### Computed volume per atom and density for a set of elemental crystals

We begin with a table of 10 elemental crystals and their volume per atom and density. The values come from calculations with RPBE+D4, carried out in GPAW.

```
crystal  structure  volume per atom (Å³)  density (g/cm³)
C         P6_3/mmc                  5.59              3.6
Fe             bcc                 11.27              8.2
Si          P6/mmm                 14.15              3.3
Zn             hcp                 14.23              7.6
Al             fcc                 15.64              2.9
W              bcc                 15.74             19.4
Nb             bcc                 17.94              8.6
Ga           Pm-3m                 18.43              6.3
Cl            Cmce                 27.44              2.1
Te          P3_121                 30.49              6.9
```

No clear connection between the volume per atom and the density can be seen among the crystals listed. Density is the mean atomic mass divided by the volume per atom. With the mass in u and the volume in Å³, multiplying this ratio by 1.6605 gives the density in g/cm³. Of all the crystals listed, Te has the largest volume per atom, at 30.49 Å³. The smallest volume per atom belongs to C, at 5.59 Å³.